### Table of elastic constant C44, minimum direct gap and bulk modulus for crystals of three elements

For 10 crystals of three elements I calculated the elastic constant C44, minimum direct gap and bulk modulus with PBE, running the calculations in VASP 6.6.1. The results are in the table that follows.

```
crystal                C44 (GPa)  minimum direct gap (eV)  bulk modulus (GPa)
Li3SbS4 (P-43m)              3.8                    2.659                9.50
LiSbF4 (R-3m)               27.2                    3.540               50.54
Na4BrCl3 (I4/mmm)           11.5                    4.708               23.04
Na3ICl2 (P-3m1)             13.2                    2.961               20.55
LiAl5S8 (F-43m)             56.9                    2.212               75.65
ZnSiS3 (R3c)                16.6                    0.433               76.85
SiSn3O8 (R-3)               89.5                    1.060              212.43
Sc3GaN4 (P-43m)             68.9                    1.926              142.17
HfPtGe (half-Heusler)       77.5                    1.077              150.21
GaAlN2 (R3m)                94.7                    2.523              182.50
```

The highest bulk modulus in the table belongs to SiSn3O8, at 212.43 GPa, and the lowest to Li3SbS4, at 9.50 GPa. Crystals with a higher elastic constant C44 mostly have a higher bulk modulus as well. Compare LiSbF4 with ZnSiS3. Although LiSbF4 has the higher elastic constant C44, 27.2 GPa against 16.6 GPa, its bulk modulus of 50.54 GPa is lower than that of ZnSiS3, 76.85 GPa.